**Crystals of space group C2/m: Debye temperature, mean nearest-neighbour distance, maximum zone-centre phonon frequency without LO shift and shear modulus**

Each row is one of 17 crystals of space group C2/m. The columns give the Debye temperature, mean nearest-neighbour distance, maximum zone-centre phonon frequency without LO shift and shear modulus. These are calculated values (PBEsol, the unnamed code).

| crystal | elastic Debye temperature (K) | mean nearest-neighbour distance (Å) | max. phonon at Γ, no LO shift (cm⁻¹) | shear modulus (GPa) |
|---|---|---|---|---|
| Mg4NiO5 | 825.68 | 2.08 | 570.5 | 117.40 |
| Sc4GaN5 | 795.82 | 2.19 | 619.0 | 139.65 |
| Sc3In2N5 | 644.46 | 2.23 | 578.5 | 120.88 |
| YSc2In2N5 | 588.93 | 2.26 | 575.7 | 109.05 |
| YGa4N5 | 578.28 | 2.06 | 669.4 | 101.15 |
| CoRuSi4 | 483.78 | 2.30 | 427.7 | 66.34 |
| Cr5W2 | 477.18 | 2.49 | 308.8 | 131.71 |
| Mg6Se5S | 411.25 | 2.67 | 333.8 | 45.69 |
| ThZr2O6 | 402.60 | 2.06 | 710.9 | 56.34 |
| Al2PtRh | 358.20 | 2.58 | 337.1 | 69.29 |
| Y2InCu3O6 | 337.61 | 1.91 | 665.2 | 33.05 |
| La2SeNF | 268.02 | 2.51 | 512.8 | 30.32 |
| Sn5PbTe6 | 217.64 | 3.14 | 119.2 | 29.87 |
| HgSn5Se6 | 185.22 | 2.94 | 139.5 | 18.17 |
| BaW2Se6 | 165.87 | 2.53 | 279.6 | 14.75 |
| ZrIn2F6 | 164.20 | 2.13 | 566.9 | 7.35 |
| Ga2HgSe2 | 147.49 | 2.70 | 305.1 | 11.00 |

Y2InCu3O6 has the smallest mean nearest-neighbour distance of all entries. Sn5PbTe6 has the largest mean nearest-neighbour distance. Compare the mean nearest-neighbour distance and maximum zone-centre phonon frequency without LO shift columns. Mostly, where the mean nearest-neighbour distance is larger, the maximum zone-centre phonon frequency without LO shift is lower. Take Sc4GaN5 and Mg4NiO5. The mean nearest-neighbour distance of Sc4GaN5 is larger (2.19 Å vs. 2.08 Å), but its maximum zone-centre phonon frequency without LO shift is higher (619.0 cm⁻¹ vs. 570.5 cm⁻¹). This goes against the trend.